We look at 15 films that contain silicon. The table gives their mean nearest-neighbour distance and surface energy. The values were calculated in MACE with MACE-MPA-0.

```
crystal	crystal structure	film	mean nearest-neighbour distance (Å)	surface energy (J/m²)
SrCaSi(010)	Pnma	4.9 Å	2.96	0.463
BaLi2Si(100)	Pmmn	4.7 Å	2.73	0.454
HfSi(10-10)	NiAs type	9.6 Å	2.67	1.381
TiSiGe(001)	C2/c	10.9 Å	2.57	1.483
WSi2(101)	I4/mmm	9.0 Å	2.55	2.275
ZrPtSi2(100)	Pmn2_1	4.1 Å	2.51	1.249
RuSi(110)	CsCl type	8.2 Å	2.50	1.728
CoPtSi2(001)	P2_1	14.4 Å	2.35	1.225
Ni2SiGe(100)	Pmn2_1	10.1 Å	2.31	1.577
CoNiSi2(010)	Pmn2_1	15.5 Å	2.27	2.238
Si6GeC(010)	Cm	7.3 Å	2.12	1.051
Si3C(11-20)	R3m	5.1 Å	1.99	1.101
Si2GeC(010)	Cm	3.4 Å	1.95	0.771
SnSiO4(100)	P-42_1m	6.8 Å	1.72	0.834
SiO2(001)	P4_12_12	7.0 Å	1.59	1.907
```

The surface energy ranges from 0.454 J/m² for BaLi2Si(100) to 2.275 J/m² for WSi2(101). Compare the mean nearest-neighbour distance with the surface energy. No clear pattern appears. TiSiGe(001) and WSi2(101) are almost alike in mean nearest-neighbour distance, with 2.57 Å and 2.55 Å. In surface energy they are clearly apart, with 1.483 J/m² and 2.275 J/m².